Results for films that contain tellurium: minimum direct gap and electron affinity

We calculated the minimum direct gap and electron affinity of 13 films that contain tellurium. The calculations used PBE and were run in PySCF 2.15.1. These calculations start from structures relaxed with a different method, PBEsol.

```json
[
  {"crystal": "KInTe2(101)", "crystal structure": "I4/mcm", "film": "11.1 Å", "minimum direct gap (eV)": 1.3, "electron affinity (eV)": 3.209},
  {"crystal": "BaTe3(100)", "crystal structure": "P-42_1m", "film": "11.9 Å", "minimum direct gap (eV)": 1.0, "electron affinity (eV)": 3.257},
  {"crystal": "GeSnTeSe(110)", "crystal structure": "P4mm", "film": "5.9 Å", "minimum direct gap (eV)": 0.9, "electron affinity (eV)": 3.357},
  {"crystal": "Pb3TeSeS(100)", "crystal structure": "I4mm", "film": "4.4 Å", "minimum direct gap (eV)": 1.4, "electron affinity (eV)": 3.488},
  {"crystal": "Zn3TeSe2(10-10)", "crystal structure": "–", "film": "10 Å, Te at the surface", "minimum direct gap (eV)": 1.2, "electron affinity (eV)": 3.531},
  {"crystal": "HgTe(110)", "crystal structure": "zinc blende", "film": "6.9 Å", "minimum direct gap (eV)": 0.9, "electron affinity (eV)": 3.624},
  {"crystal": "Cd2TeS(11-20)", "crystal structure": "P3m1", "film": "6.5 Å", "minimum direct gap (eV)": 1.9, "electron affinity (eV)": 3.753},
  {"crystal": "Sn2TeS(11-20)", "crystal structure": "R-3m", "film": "8.5 Å", "minimum direct gap (eV)": 0.7, "electron affinity (eV)": 3.826},
  {"crystal": "GeTe(11-20)", "crystal structure": "R3m", "film": "16.6 Å", "minimum direct gap (eV)": 0.6, "electron affinity (eV)": 4.025},
  {"crystal": "InTe(101)", "crystal structure": "I4/mcm", "film": "5.4 Å", "minimum direct gap (eV)": 0.6, "electron affinity (eV)": 4.061},
  {"crystal": "Sn3Te2Se(10-10)", "crystal structure": "P-3m1", "film": "7.6 Å", "minimum direct gap (eV)": 0.5, "electron affinity (eV)": 4.092},
  {"crystal": "Ge2SnTe3(010)", "crystal structure": "Cm", "film": "6.4 Å", "minimum direct gap (eV)": 0.5, "electron affinity (eV)": 4.215},
  {"crystal": "IrSbTe(100)", "crystal structure": "Pca2_1", "film": "12.8 Å", "minimum direct gap (eV)": 0.4, "electron affinity (eV)": 4.628}
]
```

As a tendency, the minimum direct gap is smaller in crystals whose electron affinity is larger. An exception to the trend: Cd2TeS(11-20) has a larger electron affinity than BaTe3(100) (3.753 eV against 3.257 eV), but a larger minimum direct gap (1.9 eV against 1.0 eV). Likewise, Zn3TeSe2(10-10) and GeSnTeSe(110) run against the tendency. For Zn3TeSe2(10-10), the electron affinity is 3.531 eV and the minimum direct gap is 1.2 eV. For GeSnTeSe(110), the values are 3.357 eV and 0.9 eV. So Zn3TeSe2(10-10) has the larger electron affinity but the larger minimum direct gap. Cd2TeS(11-20) has the largest minimum direct gap in the table, 1.9 eV. IrSbTe(100) has the smallest, 0.4 eV. Of the crystals in the table, 3 contain sulfur. They average 1.3 eV in minimum direct gap. The remaining crystals average 0.8 eV.